**Table of distance to the site's neighbours and change in volume per atom for point defects in crystals that contain iron**

This entry collects distance to the site's neighbours and change in volume per atom of 7 point defects in crystals that contain iron, each obtained with MEAM in LAMMPS.

```
crystal	crystal structure	defect	mean distance to neighbours (Å)	change in volume (%)
MnFeNi2	P4/mmm	25% Co	2.5200	-0.670
Fe	R-3m	5% Co, +4.5% biaxial strain in the (111) plane	2.4900	-0.127
Fe3Ni2	P4/mmm	12.5% Co	2.5435	-0.068
Fe9Co7	Pm-3m	5.56% Mn	2.4827	0.091
Fe2Ni	I4/mmm	5.56% Cr, −2% biaxial strain in the (001) plane	2.5262	0.102
Fe5Co	Cmmm	25% Ni	2.4577	0.119
Fe2Co3Ni3	Pmmm	16.7% Mn	2.5267	0.565
```

In this set, changes in volume per atom and distances to the site's neighbours vary without any clear connection. The changes in volume per atom span -0.670 % (MnFeNi2 with 25% Co) to 0.565 % (Fe2Co3Ni3 with 16.7% Mn). The mean change in volume per atom is 0.258 % for the 3 crystals that contain cobalt and -0.191 % for all others.